## Table of distance to the site's neighbours, change in volume per atom and substitution energy for bismuth-doped crystals

This table gives the distance to the site's neighbours, change in volume per atom and substitution energy of 14 bismuth-doped crystals as calculated with PBE in the unnamed code.

| crystal | crystal structure | defect | mean distance to neighbours (Å) | change in volume (%) | substitution energy (eV) |
|---|---|---|---|---|---|
| Cd2GeSnO6 | R3 | Bi-doped, cell of 40 atoms | 2.1820 | 5.17 | 2.52 |
| TiMn2SnO6 | R3 | Bi-doped, cell of 40 atoms | 2.3394 | 2.84 | 6.15 |
| FeSb3 | Im-3 | Bi-doped, cell of 32 atoms | 2.6201 | 0.60 | 0.37 |
| Zn3SeS2 | P3m1 | Bi-doped, cell of 48 atoms | 2.6312 | 1.31 | 2.89 |
| NaSnP | P6_3mc | Bi-doped, cell of 24 atoms | 2.6955 | 1.73 | 0.84 |
| SiGe6 | R-3m | Bi-doped, cell of 42 atoms | 2.7278 | 2.44 | 1.20 |
| Si3Sn | C2/m | Bi-doped, cell of 32 atoms | 2.7548 | 0.73 | 0.76 |
| V2H | C2/m | Bi-doped, cell of 36 atoms | 2.7586 | 4.75 | 1.32 |
| Zn3Cd8HgSe10S2 | P1 | Bi-doped, cell of 24 atoms | 2.7827 | 2.48 | 2.21 |
| TaW3Si8 | I4/mmm | Bi-doped, cell of 24 atoms | 2.7847 | 4.11 | 3.81 |
| PdPtSiGe | P2_1/m | Bi-doped, cell of 32 atoms | 2.8718 | 2.79 | 1.21 |
| BaCaSb4 | Pm | Bi-doped, cell of 24 atoms | 3.0630 | 0.58 | 0.10 |
| Ge2Sb2Te5 | Cm | Bi-doped, cell of 36 atoms | 3.1634 | 0.76 | -0.19 |
| Zn3Ag3Sn2 | Pmm2 | Bi-doped, cell of 32 atoms | 3.1938 | 2.01 | 0.17 |

In most pairs of crystals, the one with the larger change in volume per atom also has the higher substitution energy. The tendency does not hold for Bi-doped PdPtSiGe compared with Bi-doped Zn3SeS2. With 2.79 % its change in volume per atom is larger than the 1.31 % of Bi-doped Zn3SeS2, while its substitution energy of 1.21 eV is lower than 2.89 eV.

The tendency is broken by Bi-doped Cd2GeSnO6 and Bi-doped TiMn2SnO6 as well. Here the larger change in volume per atom belongs to Bi-doped Cd2GeSnO6, 5.17 % as opposed to 2.84 %, whereas the substitution energy is lower for Bi-doped Cd2GeSnO6 (2.52 eV) than for Bi-doped TiMn2SnO6 (6.15 eV). Bi-doped TiMn2SnO6 and Bi-doped PdPtSiGe sit almost level in change in volume per atom (2.84 % and 2.79 %), while their substitution energy values, 6.15 eV and 1.21 eV, are well apart. A mean substitution energy of 0.09 eV is found for the 3 crystals that contain antimony, compared with 2.10 eV for all others. Each defect is taken as neutral, and any atom added or removed is exchanged with the pure element.